The unnamed code was used to calculate mean nearest-neighbour distance, surface energy and minimum direct gap at the r2SCAN+D3(BJ)-ATM level for 7 films with (110) faces that contain oxygen, and the table reports the values obtained.

| crystal | crystal structure | film | mean nearest-neighbour distance (Å) | surface energy (J/m²) | minimum direct gap (eV) |
|---|---|---|---|---|---|
| BSbO4(110) | I4_1/amd | 6.7 Å | 1.59 | 1.5 | 2.10 |
| K2O(110) | antifluorite | 9.0 Å | 2.64 | 0.5 | 1.47 |
| Bi2SeO6(110) | Ccce | 8.0 Å | 1.88 | 0.4 | 3.14 |
| ThSiO4(110) | I4_1/amd | 10.1 Å | 1.75 | 1.4 | 4.74 |
| Mg3Zn2O5(110) | I4/mmm | 4.2 Å | 2.10 | 1.1 | 3.16 |
| HfSiO4(110) | I4_1/amd | 4.7 Å | 1.72 | 1.6 | 4.57 |
| GeO2(110) | rutile | 9.4 Å | 1.84 | 1.4 | 2.10 |

The largest mean nearest-neighbour distance in the table belongs to K2O(110) (2.64 Å), the smallest to BSbO4(110) (1.59 Å). Surface energy and mean nearest-neighbour distance tend to move in opposite directions in this table. K2O(110) and Bi2SeO6(110) deviate from this tendency. K2O(110) has the higher surface energy of the two (0.5 J/m² against 0.4 J/m²), yet its mean nearest-neighbour distance is larger than that of Bi2SeO6(110) (2.64 Å against 1.88 Å).